The distance to the site's neighbours and change in volume per atom of point defects in crystals that contain arsenic

We computed the distance to the site's neighbours and change in volume per atom of 12 point defects in crystals that contain arsenic at the MACE-MPA-0+D3(BJ) level in MACE, and the table gathers the values.

```
crystal     crystal structure                      defect  mean distance to neighbours (Å)  change in volume (%)
Ga3InAs4                P-43m                    6.25% Si                           2.4165                 -0.24
In4SbAs3                 Amm2                    16.7% Si                           2.5701                 -0.98
Al3AsPN                  P3m1                      25% Ge                           2.4440                 -0.62
AlGa2AsP2                P3m1   C-doped, cell of 24 atoms                           2.0314                 -4.63
MgZnSi2As4                I-4                      25% Ga                           2.4350                  2.21
AlGaBAs3               C222_1  Si-doped, cell of 24 atoms                           2.3565                  3.13
InAs              zinc blende                    12.5% Nb                           2.5290                 -1.37
CoAsS                   P2_13                     12.5% P                           2.2659                 -0.40
Al3As2P                 I-4m2  Be-doped, cell of 30 atoms                           2.2698                 -1.14
Ga6As5P                  P3m1                      20% Si                           2.4280                 -0.54
Ga4As3P                    Pm                    8.33% Ge                           2.4200                  0.18
Ga3AsP2                Cmc2_1                    16.7% Zn                           2.3891                  0.03
```

The change in volume per atom is largest for Si-doped AlGaBAs3 (3.13 %) and smallest for C-doped AlGa2AsP2 (-4.63 %). Comparing the distance to the site's neighbours with the change in volume per atom, no clear trend emerges across these crystals.